# Calculated minimum direct gaps of crystals of space group P3m1

The table lists the minimum direct gaps of 13 crystals of space group P3m1, calculated with HSE06@PBE in GPAW. Prior to these calculations, the structures had been relaxed with PBE. The mean atomic mass follows directly from the formula of each crystal and is not a calculated result.

| crystal | minimum direct gap (eV) | mean atomic mass (u) |
|---|---|---|
| RbNaGeF6 | 7.971 | 32.79 |
| Si7GeC8 | 4.375 | 22.83 |
| ZnCd2S3 | 2.080 | 64.40 |
| AlBP2 | 2.038 | 24.93 |
| Si4PbC5 | 1.807 | 37.96 |
| Zn3HgS4 | 1.755 | 65.62 |
| ZnCd5SeS5 | 1.545 | 72.23 |
| ZnPb2Te2S | 1.530 | 127.84 |
| ZnCdSe2 | 1.466 | 83.93 |
| Zn5Hg3S8 | 1.420 | 74.07 |
| Cd5HgSe4S2 | 1.044 | 95.22 |
| GaInAsP | 0.741 | 72.61 |
| YGaSb2 | 0.591 | 100.54 |

The minimum direct gap and the mean atomic mass tend to move in opposite directions, a larger minimum direct gap usually being accompanied by a lower mean atomic mass. The tendency does not hold for ZnPb2Te2S compared with GaInAsP. With minimum direct gap values of 1.530 eV and 0.741 eV, their mean atomic masses are 127.84 u and 72.61 u, so the mean atomic mass of ZnPb2Te2S is higher. At the ends of the range of the minimum direct gap stand RbNaGeF6 (7.971 eV) and YGaSb2 (0.591 eV).